# Calculated values of densities of states near the Fermi level for crystals that contain platinum

Calculations with LDA (VWN) in FLEUR MaX-R8.1 gave the densities of states near the Fermi level of 11 crystals that contain platinum, which are listed in the table. Structure relaxation had been done earlier with rev-vdW-DF2. The mean atomic mass in the table was not a calculated result but followed from the formula.

```
crystal     structure  mean atomic mass (u)  DOS within 0.2 eV of the Fermi level (states/eV per atom)
PtMoTeSe3        P3m1                   109                                                      0.578
NbPtTe2S2        P2/m                   101                                                      0.559
PtSbTe3          R-3m                   140                                                      0.500
TaPtTe2Se2       P3m1                   132                                                      0.490
CrPtS4           P2/m                    63                                                      0.441
PtSbSe3          C2/m                   111                                                      0.438
Pt3Te2Se4        P3m1                   128                                                      0.348
Pt3Te4           R-3m                   157                                                      0.335
Pt2Te2SeS          Pm                   126                                                      0.329
TiPtSe4         P-3m1                    93                                                      0.306
HfPt2Se6        P-3m1                   116                                                      0.127
```

Of all entries, PtMoTeSe3 gave the highest density of states near the Fermi level (0.578 states/eV per atom) and HfPt2Se6 the lowest (0.127 states/eV per atom). Across the entries, the mean atomic mass and the density of states near the Fermi level varied without a clear pattern between them. The 7 crystals that contain tellurium had a mean density of states near the Fermi level of 0.448 states/eV per atom. The others had a mean of 0.328 states/eV per atom.